Calculated distance to the site's neighbours and change in volume per atom of point defects in crystals that contain tellurium

Below are the distance to the site's neighbours and change in volume per atom of 12 point defects in crystals that contain tellurium, as calculated using SevenNet-0+D3(BJ) in SevenNet.

\begin{tabular}{lrrrr}
\hline
crystal & crystal structure & defect & mean distance to neighbours (Å) & change in volume (\%) \\
\hline
MoTeSe & P-6m2 & Cl-doped, cell of 24 atoms & 2.55 & 0.7 \\
Ga3InTeSe3 & P3m1 & As-doped, cell of 32 atoms & 2.61 & -0.8 \\
As2Te3 & R-3m & Br-doped, cell of 35 atoms & 3.02 & 0.4 \\
ZnCdTeSe & Pmm2 & As-doped, cell of 32 atoms & 2.49 & 0.0 \\
BiSb3Te6 & R3m & 5.56\% P & 2.68 & -1.8 \\
Sb2Te3 & R-3m & Au-doped, cell of 35 atoms & 2.91 & -1.8 \\
W2TeSe3 & P3m1 & I-doped, cell of 24 atoms & 2.74 & -0.1 \\
Ga3InTe4 & P3m1 & 6.25\% Cl & 2.59 & -0.5 \\
Sb2Te2Se & R-3m & 14.3\% I & 3.21 & 1.5 \\
MgTe & wurtzite & Si-doped, cell of 36 atoms & 2.59 & -0.5 \\
Cd3HgTe2Se2 & Pmm2 & 25\% As, −1\% biaxial strain in the (001) plane & 2.58 & -1.9 \\
Zn5CdTe5S & P3m1 & Al-doped, cell of 48 atoms & 2.63 & -0.7 \\
\hline
\end{tabular}

In this table there is no clear relationship between distance to the site's neighbours and change in volume per atom. A similar distance to the site's neighbours does not guarantee a similar change in volume per atom. Ga3InTe4 with 6.25% Cl (2.59 Å) and Cd3HgTe2Se2 with 25% As (2.58 Å) have changes in volume per atom of -0.5 % and -1.9 % respectively. For distance to the site's neighbours, the extremes are Sb2Te2Se with 14.3% I at 3.21 Å and As-doped ZnCdTeSe at 2.49 Å, the former being the largest and the latter the smallest in the table. Splitting the table, the 3 crystals that contain antimony give a mean distance to the site's neighbours of 2.93 Å and the others 2.64 Å.